In this round I calculated formation energy, density and effective hole mass for 7 crystals that contain chlorine using VASP 6.6.1 with PBEsol, and I list the values here.

```
crystal               formation energy (eV/atom)  density (g/cm³)  hole mass (mₑ)
NaBr2Cl (P4/mmm)                           -0.95              2.9           1.605
BaPCl (Cc)                                 -1.05              3.8           1.101
BaPbCl6 (R-3m)                             -1.36              4.1           1.577
BaBi2Cl8 (C2/m)                            -1.43              5.0           1.200
Cs2CdPbBr3Cl3 (R-3m)                       -1.46              4.6           0.553
Na8Tl2Br2Cl3F5 (Pm)                        -1.97              4.0           0.862
KYBr2Cl2 (R3m)                             -2.06              3.3           1.054
```

I find the largest effective hole mass for NaBr2Cl, at 1.605 mₑ, and the smallest effective hole mass for Cs2CdPbBr3Cl3, at 0.553 mₑ. I see a general tendency for a larger effective hole mass to go with a higher formation energy. The trend fails for KYBr2Cl2 and Cs2CdPbBr3Cl3. KYBr2Cl2 leads in effective hole mass, 1.054 mₑ to 0.553 mₑ, and yet its formation energy of -2.06 eV/atom is lower than the -1.46 eV/atom of Cs2CdPbBr3Cl3.